Change in volume per atom and distance to the site's neighbours of point defects in crystals that contain zirconium

Listed here are 9 point defects in crystals that contain zirconium, each with its change in volume per atom and distance to the site's neighbours as calculated in SevenNet at the SevenNet-l3i5 level.

| crystal | crystal structure | defect | change in volume (%) | mean distance to neighbours (Å) |
|---|---|---|---|---|
| ZrHfO4 | I-4m2 | 20% Y | 2.1 | 2.2466 |
| ZrZnNi4 | F-43m | Nb-doped, cell of 24 atoms | -1.1 | 2.7966 |
| ZrHfH4 | C2/m | 25% F | 27.6 | 2.5543 |
| BaZrS3 | Pnma | 4.17% Cl | 0.2 | 2.7243 |
| ZrHfN2 | P-6m2 | Pb-doped, cell of 36 atoms | 2.0 | 2.5082 |
| Zr3HfO8 | P-4m2 | 16.7% Y | 3.6 | 2.2683 |
| ZrV2 | cubic Laves | Ta-doped, cell of 24 atoms | -1.1 | 3.0056 |
| Zr3Ni3Sb4 | I-43d | Ir-doped, cell of 40 atoms | 1.0 | 2.7260 |
| ZrHfGe2O8 | P422 | Y-doped, cell of 48 atoms | 1.3 | 2.3460 |

Sorting the table by change in volume per atom shows the distance to the site's neighbours mostly falling, so crystals with a larger change in volume per atom usually have a smaller distance to the site's neighbours. ZrHfH4 with 25% F and ZrHfO4 with 20% Y break the pattern: ZrHfH4 with 25% F has the larger change in volume per atom of the two (27.6 % versus 2.1 %), and still its distance to the site's neighbours (2.5543 Å) is larger than that of ZrHfO4 with 20% Y (2.2466 Å).

Taken as a group, the 3 crystals that contain oxygen have a mean distance to the site's neighbours of 2.2870 Å, the others one of 2.7192 Å. Looking at the distance to the site's neighbours, the values span from 2.2466 Å for ZrHfO4 with 20% Y to 3.0056 Å for Ta-doped ZrV2.